## Maximum zone-centre phonon frequency without LO shift and mean nearest-neighbour distance of crystals of space group P3m1, calculated values

For 7 crystals of space group P3m1, the maximum zone-centre phonon frequency without LO shift and mean nearest-neighbour distance were computed with PET-OMat-S in UPET. The table shows them. The mean atomic masses are taken from the formulas and were not calculated.

```
crystal     mean atomic mass (u)  max. phonon at Γ, no LO shift (cm⁻¹)  mean nearest-neighbour distance (Å)
TiTaW                        138                                203.66                               2.7414
HfWC                         125                                634.18                               2.1867
Be2CdHgSe4                    81                                532.40                               2.3559
CoNiRu                        73                                258.90                               2.5164
Al4SbAs3                      57                                359.56                               2.5098
Si3Ge5                        56                                460.76                               2.4240
TaSi4C5                       35                                848.01                               1.9225
```

TaSi4C5 has the highest maximum zone-centre phonon frequency without LO shift in the table (848.01 cm⁻¹). The lowest maximum zone-centre phonon frequency without LO shift belongs to TiTaW (203.66 cm⁻¹). The mean nearest-neighbour distance and the maximum zone-centre phonon frequency without LO shift put the crystals in opposite orders throughout.